**Computed surface energy and band gap of films that contain antimony**

We calculated surface energy and band gap for 9 films that contain antimony with PBEsol in VASP, and the results are collected in the table below.

| crystal | crystal structure | film | surface energy (J/m²) | band gap (eV) |
|---|---|---|---|---|
| BiSb(001) | P2/c | 12.8 Å | 0.3 | 0.000 |
| MgSb2(010) | P2_1/m | 6.1 Å | 0.5 | 0.000 |
| SrMgCuSb2(11-20) | P3m1 | 4.4 Å | 0.6 | 0.000 |
| GaInSbP(11-20) | R3m | 8.5 Å | 0.6 | 0.920 |
| CaSb2(010) | Cmcm | 8.5 Å | 0.6 | 0.000 |
| MgAgSb(110) | half-Heusler | 11.4 Å | 0.7 | 0.000 |
| PtSb2(001) | Pa-3 | 6.5 Å | 0.9 | 0.166 |
| NiSb(10-10) | NiAs type | 13.6 Å | 1.0 | 0.000 |
| NbSb2(010) | C2/m | 3.6 Å | 1.3 | 0.000 |

We could not find any clear link between surface energy and band gap in these results. The highest surface energy in the table belongs to NbSb2(010), at 1.3 J/m², and the lowest to BiSb(001), at 0.3 J/m².